Below are density and volume per atom for 15 crystals of space group P4/mmm that contain phosphorus. All numbers come from PBE calculations run in VASP.

| crystal | density (g/cm³) | volume per atom (Å³) |
|---|---|---|
| BiP | 7.409 | 26.9 |
| GeSn3P | 6.025 | 25.3 |
| CuP | 5.809 | 13.5 |
| GaIn5P6 | 5.546 | 20.7 |
| GaIn3P4 | 5.486 | 20.4 |
| CsPbP2 | 5.449 | 30.6 |
| ScIn3SbP | 4.872 | 30.8 |
| GaCuP | 4.828 | 18.8 |
| GaBPN | 4.623 | 11.3 |
| P2Te | 4.586 | 22.9 |
| YCuBP | 4.399 | 18.3 |
| CsP2 | 4.159 | 25.9 |
| Cs2NaP | 2.582 | 51.4 |
| NaVP | 2.574 | 22.6 |
| Rb4P | 2.051 | 60.4 |

For these entries, volume per atom and density appear unrelated. Mean atomic mass over volume per atom gives the density. Taking u and Å³ and multiplying by 1.6605 yields g/cm³.